# Table of bulk modulus, Poisson's ratio, minimum optical phonon frequency and maximum zone-centre phonon frequency without LO shift for crystals that contain sulfur

Here I collect 10 crystals that contain sulfur and give their bulk modulus, Poisson's ratio, minimum optical phonon frequency and maximum zone-centre phonon frequency without LO shift, each calculated with PBE+D3(BJ) using VASP 6.6.1.

| crystal | structure | bulk modulus (GPa) | Poisson's ratio | min. optical phonon at Γ (cm⁻¹) | max. phonon at Γ, no LO shift (cm⁻¹) |
|---|---|---|---|---|---|
| WS2 | R3m | 66 | 0.20 | 295.79 | 431.33 |
| W2Mo2SeS7 | Pm | 62 | 0.21 | 81.14 | 445.48 |
| TaReS4 | Pm | 62 | 0.21 | 131.13 | 420.03 |
| PtSnS4 | P3m1 | 44 | 0.25 | 29.71 | 353.31 |
| ZrS3 | P2_1/m | 43 | 0.25 | 78.95 | 514.77 |
| Hf2PtSnS8 | P2/m | 41 | 0.22 | 28.09 | 335.27 |
| Bi2Sb2Te3S3 | R3m | 40 | 0.25 | 21.01 | 239.54 |
| PtSnSe2S2 | C2/m | 38 | 0.24 | 80.48 | 316.32 |
| In4SeS3 | P1 | 35 | 0.27 | 50.40 | 286.13 |
| Sn4Se5S3 | Cm | 35 | 0.25 | 58.44 | 294.92 |

I find the highest Poisson's ratio for In4SeS3, 0.27, and the lowest for WS2, 0.20. As a tendency, the bulk modulus falls as the Poisson's ratio rises in this table. PtSnS4 and PtSnSe2S2 go against this: with 0.25 against 0.24, PtSnS4 has the higher Poisson's ratio, while its bulk modulus (44 GPa) is higher than that of PtSnSe2S2 (38 GPa).